The maximum gap near the Fermi level, defect formation energy, maximum shift of a host atom and outward shift of the neighbours of point defects in crystals that contain selenium from calculation

This table covers 9 point defects in crystals that contain selenium. For each of them it gives the maximum gap near the Fermi level, defect formation energy, maximum shift of a host atom and outward shift of the neighbours. The values come from rev-vdW-DF2 calculations run in VASP.

| crystal | crystal structure | defect | max. gap near the Fermi level (eV) | defect formation energy (eV) | max. shift of a host atom (Å) | mean outward shift of neighbours (Å) |
|---|---|---|---|---|---|---|
| Bi2SeO5 | Aem2 | Se vacancy, cell of 31 atoms | 1.489 | 6.3 | 1.062 | 0.52 |
| WMoSe4 | P-6m2 | W-on-Se antisite (next to 3 Mo), cell of 24 atoms | 0.653 | 5.7 | 0.119 | -0.12 |
| In2SeS | P-3m1 | In-on-S antisite, cell of 32 atoms | 0.421 | 2.8 | 0.215 | 0.00 |
| Sb4Te2Se3S | Cm | Se vacancy (site 3 of 3), cell of 29 atoms | 0.485 | 1.7 | 0.480 | -0.14 |
| PdPtSe2S2 | P-1 | Se-on-Pt antisite (site 2 of 2), cell of 24 atoms | 0.243 | 1.5 | 0.254 | 0.20 |
| GeSb2Te2Se2 | R3m | Te vacancy (next to 3 Ge and 3 Sb), cell of 27 atoms | 0.235 | 1.5 | 0.194 | -0.08 |
| GeSb2Se4 | R3m | Ge vacancy, cell of 27 atoms | 0.261 | 1.4 | 0.210 | 0.00 |
| CdPbSeS | R3m | S-on-Se antisite, cell of 28 atoms | 0.772 | -0.2 | 0.075 | -0.07 |
| WMoTe2Se2 | P-6m2 | Mo-on-W antisite, cell of 24 atoms | 0.704 | -0.4 | 0.008 | 0.00 |

The table shows a tendency. A larger maximum shift of a host atom usually comes with a higher defect formation energy. An exception appears with the Se-on-Pt antisite in PdPtSe2S2 and the W-on-Se antisite in WMoSe4. With 0.254 Å, the Se-on-Pt antisite in PdPtSe2S2 has the larger maximum shift of a host atom, while the W-on-Se antisite in WMoSe4 has 0.119 Å. The defect formation energy of the Se-on-Pt antisite in PdPtSe2S2, 1.5 eV, is lower than the 5.7 eV of the W-on-Se antisite in WMoSe4. Sorted by defect formation energy, the table starts with the Mo-on-W antisite in WMoTe2Se2 at -0.4 eV. It ends with the Se vacancy in Bi2SeO5 at 6.3 eV.